Crystals that contain selenium: effective hole mass and density

In this exercise we examine 7 crystals that contain selenium. The table reports their effective hole mass and density, each calculated with BLYP+D3 as implemented in SIESTA.

<table>
<tr><th>crystal</th><th>structure</th><th>hole mass (mₑ)</th><th>density (g/cm³)</th></tr>
<tr><td>ZnSe</td><td>wurtzite</td><td>0.27</td><td>5.13</td></tr>
<tr><td>Zn6Cd2TeSeS6</td><td>Pm</td><td>0.33</td><td>4.58</td></tr>
<tr><td>Cd6SeS5</td><td>Cm</td><td>0.34</td><td>4.82</td></tr>
<tr><td>Cd12TeSeS10</td><td>P1</td><td>0.35</td><td>4.86</td></tr>
<tr><td>MgZnSe2</td><td>Pca2_1</td><td>0.42</td><td>4.15</td></tr>
<tr><td>MgSe</td><td>wurtzite</td><td>0.59</td><td>3.28</td></tr>
<tr><td>Mg2Zn2SeS3</td><td>P3m1</td><td>0.63</td><td>3.30</td></tr>
</table>

Of the crystals in the table, Mg2Zn2SeS3 has the largest effective hole mass, at 0.63 mₑ, and ZnSe the smallest, at 0.27 mₑ. A larger effective hole mass is generally accompanied by a lower density in this table. The tendency does not hold in every case. Compare Cd12TeSeS10 and Zn6Cd2TeSeS6: the former has the larger effective hole mass (0.35 mₑ against 0.33 mₑ), but its density is higher (4.86 g/cm³ against 4.58 g/cm³). For the 3 crystals that contain magnesium, the mean effective hole mass amounts to 0.55 mₑ, compared with 0.32 mₑ for the remainder of the table.